Calculations with r2SCAN in VASP 6.6.1 gave the lattice parameter c and mean nearest-neighbour distance listed here for 18 crystals of the NiAs type that contain tellurium.

```
crystal  c (Å)  mean nearest-neighbour distance (Å)
LaTe      8.02                                3.277
SnTe      7.87                                3.213
InTe      7.65                                3.134
CdTe      7.07                                3.056
GeTe      7.28                                3.012
MgTe      6.85                                2.972
AsTe      7.48                                2.970
ScTe      6.89                                2.954
ZrTe      7.87                                2.931
HfTe      7.87                                2.899
ZnTe      6.65                                2.872
PtTe      5.63                                2.819
PdTe      5.74                                2.810
TiTe      7.19                                2.793
RhTe      5.70                                2.725
BeTe      6.04                                2.689
FeTe      5.10                                2.657
CoTe      5.32                                2.597
```

The mean nearest-neighbour distance ranged from 2.597 Å for CoTe to 3.277 Å for LaTe. A larger mean nearest-neighbour distance tended to go with a larger lattice parameter c. This did not hold for CdTe and HfTe. CdTe had a larger mean nearest-neighbour distance (3.056 Å, against 2.899 Å for HfTe), and yet its lattice parameter c was smaller: 7.07 Å against 7.87 Å. GeTe and ZrTe likewise departed from the tendency. With 3.012 Å, GeTe had a larger mean nearest-neighbour distance than ZrTe, which had 2.931 Å, but the lattice parameter c of GeTe (7.28 Å) was smaller than that of ZrTe (7.87 Å).